## Formation energy, mean nearest-neighbour distance and band gap for a set of crystals of space group I4_1/amd that contain oxygen

The formation energy, mean nearest-neighbour distance and band gap given here for 9 crystals of space group I4_1/amd that contain oxygen were calculated, with r2SCAN as the method and the unnamed code as the code.

| crystal | formation energy (eV/atom) | mean nearest-neighbour distance (Å) | band gap (eV) |
|---|---|---|---|
| YPO4 | -3.308 | 1.67 | 6.6 |
| ScPO4 | -3.171 | 1.64 | 5.2 |
| CsTeO4 | -0.827 | 2.03 | 0.0 |
| NdAgO2 | -2.274 | 2.38 | 0.0 |
| CeO2 | -3.519 | 2.23 | 2.0 |
| Sc2O | -2.168 | 2.19 | 0.0 |
| LuAsO4 | -2.586 | 1.78 | 4.7 |
| LiTiO2 | -2.876 | 2.02 | 0.0 |
| CaAg2O2 | -1.267 | 2.13 | 1.7 |

In most cases, the crystal with the larger mean nearest-neighbour distance has the smaller band gap. An example that does not fit is CeO2, whose mean nearest-neighbour distance (2.23 Å) is larger than that of LiTiO2 (2.02 Å), although its band gap (2.0 eV) is larger than that of LiTiO2 (0.0 eV).